Table of mean nearest-neighbour distance, density of states near the Fermi level and surface energy for films with (001) faces that contain carbon

The table below lists the mean nearest-neighbour distance, density of states near the Fermi level and surface energy of 15 films with (001) faces that contain carbon, all of which I calculated with r2SCAN in VASP.

```json
[
  {"crystal": "GeC(001)", "crystal structure": "rock salt", "film": "15.2 Å", "mean nearest-neighbour distance (Å)": 2.152, "DOS within 0.2 eV of the Fermi level (states/eV per atom)": 0.38, "surface energy (J/m²)": 0.8},
  {"crystal": "LaC2(001)", "crystal structure": "I4/mmm", "film": "6.5 Å", "mean nearest-neighbour distance (Å)": 1.693, "DOS within 0.2 eV of the Fermi level (states/eV per atom)": 0.31, "surface energy (J/m²)": 0.9},
  {"crystal": "Ti3CN2(001)", "crystal structure": "I4/mmm", "film": "19.1 Å", "mean nearest-neighbour distance (Å)": 2.102, "DOS within 0.2 eV of the Fermi level (states/eV per atom)": 0.34, "surface energy (J/m²)": 1.3},
  {"crystal": "VC(001)", "crystal structure": "rock salt", "film": "10.3 Å", "mean nearest-neighbour distance (Å)": 2.013, "DOS within 0.2 eV of the Fermi level (states/eV per atom)": 0.56, "surface energy (J/m²)": 1.4},
  {"crystal": "NbC(001)", "crystal structure": "rock salt", "film": "6.7 Å", "mean nearest-neighbour distance (Å)": 2.166, "DOS within 0.2 eV of the Fermi level (states/eV per atom)": 0.36, "surface energy (J/m²)": 1.5},
  {"crystal": "Ta2NbC3(001)", "crystal structure": "Cmcm", "film": "6.7 Å", "mean nearest-neighbour distance (Å)": 2.157, "DOS within 0.2 eV of the Fermi level (states/eV per atom)": 0.31, "surface energy (J/m²)": 1.6},
  {"crystal": "PaC2(001)", "crystal structure": "I4/mmm", "film": "9.1 Å", "mean nearest-neighbour distance (Å)": 1.677, "DOS within 0.2 eV of the Fermi level (states/eV per atom)": 0.73, "surface energy (J/m²)": 1.6},
  {"crystal": "TaC(001)", "crystal structure": "rock salt", "film": "8.9 Å", "mean nearest-neighbour distance (Å)": 2.131, "DOS within 0.2 eV of the Fermi level (states/eV per atom)": 0.27, "surface energy (J/m²)": 1.7},
  {"crystal": "Zr2TaC2N(001)", "crystal structure": "I4/mmm", "film": "6.8 Å", "mean nearest-neighbour distance (Å)": 2.198, "DOS within 0.2 eV of the Fermi level (states/eV per atom)": 0.29, "surface energy (J/m²)": 1.7},
  {"crystal": "ZrC(001)", "crystal structure": "rock salt", "film": "9.3 Å", "mean nearest-neighbour distance (Å)": 2.299, "DOS within 0.2 eV of the Fermi level (states/eV per atom)": 0.14, "surface energy (J/m²)": 1.7},
  {"crystal": "Zn2C(001)", "crystal structure": "P4_2/mnm", "film": "4.9 Å", "mean nearest-neighbour distance (Å)": 1.926, "DOS within 0.2 eV of the Fermi level (states/eV per atom)": 0.51, "surface energy (J/m²)": 1.7},
  {"crystal": "TiC(001)", "crystal structure": "rock salt", "film": "10.7 Å", "mean nearest-neighbour distance (Å)": 2.128, "DOS within 0.2 eV of the Fermi level (states/eV per atom)": 0.13, "surface energy (J/m²)": 1.8},
  {"crystal": "Hf2NbC3(001)", "crystal structure": "I4/mmm", "film": "13.6 Å", "mean nearest-neighbour distance (Å)": 2.219, "DOS within 0.2 eV of the Fermi level (states/eV per atom)": 0.18, "surface energy (J/m²)": 1.8},
  {"crystal": "Nb3CN2(001)", "crystal structure": "Immm", "film": "9.4 Å", "mean nearest-neighbour distance (Å)": 2.124, "DOS within 0.2 eV of the Fermi level (states/eV per atom)": 0.45, "surface energy (J/m²)": 2.0},
  {"crystal": "Hf2TaC3(001)", "crystal structure": "Immm", "film": "14.5 Å", "mean nearest-neighbour distance (Å)": 2.220, "DOS within 0.2 eV of the Fermi level (states/eV per atom)": 0.30, "surface energy (J/m²)": 3.6}
]
```

I see a general tendency for the density of states near the Fermi level to be lower in crystals whose mean nearest-neighbour distance is larger. Hf2TaC3(001) has a larger mean nearest-neighbour distance than TiC(001) (2.220 Å against 2.128 Å), yet its density of states near the Fermi level is higher: 0.30 states/eV per atom against 0.13 states/eV per atom.

Nb3CN2(001) and LaC2(001) depart from the tendency as well. Although Nb3CN2(001) has the larger mean nearest-neighbour distance of the two (2.124 Å versus 1.693 Å), its density of states near the Fermi level (0.45 states/eV per atom) is higher than that of LaC2(001) (0.31 states/eV per atom). GeC(001) and TiC(001) have nearly the same mean nearest-neighbour distance, 2.152 Å and 2.128 Å, but clearly different densities of states near the Fermi level: 0.38 states/eV per atom and 0.13 states/eV per atom. The density of states near the Fermi level ranges from 0.13 states/eV per atom for TiC(001) to 0.73 states/eV per atom for PaC2(001).